The table holds calculated density and volume per atom. It covers 10 crystals of two elements. The calculations used PBE in the unnamed plane-wave code. The mean atomic mass is not a calculated result. It follows from the formula.

```
crystal            density (g/cm³)  mean atomic mass (u)  volume per atom (Å³)
Mo3Si (Fm-3m)                    9                 78.98                 14.89
AlO5 (P4/mmm)                    2                 17.83                 16.03
HgOs (CsCl type)                19                195.41                 17.12
Si3Br (P4/mmm)                   4                 41.04                 18.23
Hf4N (Cmce)                     13                145.59                 18.67
Ta3Br2 (P6/mmm)                  9                140.53                 25.58
MoTe2 (P-1)                      7                117.05                 27.77
CaSb3 (P6/mmm)                   6                101.34                 28.81
KAg (WC type)                    3                 73.48                 42.80
KEu3 (Cu3Au type)                4                123.74                 48.92
```

In most cases a higher mean atomic mass goes with a higher density. This is a tendency, not a law. Compare KEu3 and Mo3Si. The mean atomic mass of KEu3 is higher: 123.74 u against 78.98 u. But its density is lower: 4 g/cm³ against 9 g/cm³.

Why is KEu3 less dense than Mo3Si despite its heavier atoms? The volume per atom of KEu3 is 48.92 Å³. For Mo3Si it is 14.89 Å³. Density equals mean atomic mass divided by volume per atom, and the volume difference outweighs the mass difference. The density ranges from 2 g/cm³ for AlO5 to 19 g/cm³ for HgOs.

Volumes from PBE tend to be slightly too large. So the densities are slightly too low.